The table below gives the volume per atom and density of 15 crystals that contain carbon, calculated with r2SCAN+rVV10 in VASP 6.6.1. Unlike the other columns, the mean atomic mass is taken from the formula rather than from the calculations.

```
crystal,structure,volume per atom (Å³),mean atomic mass (u),density (g/cm³)
ZrHfC2,P4/mmm,12.703,73,9.599
TaSi2C3,P3m1,10.968,46,6.892
NbSiSnC,R3m,16.670,63,6.269
ZrTiC2,R-3m,11.589,41,5.843
Si3Ge2PbC2,P3m1,16.422,58,5.823
Ti3GeC2,P6_3/mmc,12.225,40,5.439
Ge2C3,R3m,11.160,36,5.395
Ge5SnC2,P3m1,19.711,63,5.327
Si4GeSn2C5,P3m1,13.790,40,4.841
Ti4GeC3,P-43m,15.251,38,4.085
Si5Ge2C5,P3m1,12.476,29,3.835
ZnCdC2S6,R-3,18.330,39,3.571
H2C6S2I2O,P-1,16.508,31,3.157
Se2C,P4_2/mnm,29.959,57,3.140
CO,zinc blende,10.117,14,2.299
```

- The density and the mean atomic mass broadly rise together: entries whose density is higher mostly have a mean atomic mass that is higher too.
- An exception is Ge2C3 compared with Se2C: although the density of Ge2C3 is higher (5.395 g/cm³ against 3.140 g/cm³), its mean atomic mass is lower (36 u against 57 u).
- Volume per atom decides the comparison here. At 29.959 Å³ for Se2C and 11.160 Å³ for Ge2C3, it more than offsets the heavier atoms of Se2C, which is why Se2C is less dense.
- The comparison of ZrTiC2 with Ge5SnC2 gives a further counter-example. The density of ZrTiC2 is higher (5.843 g/cm³ versus 5.327 g/cm³), yet its mean atomic mass is lower, at 41 u as opposed to 63 u.
- Ge5SnC2 has heavier atoms than ZrTiC2, yet each occupies 19.711 Å³ on average against 11.589 Å³. This larger volume per atom accounts for its lower density.

It should be borne in mind that some of these crystals exist only on paper, as calculations such as these cannot establish whether each can be made.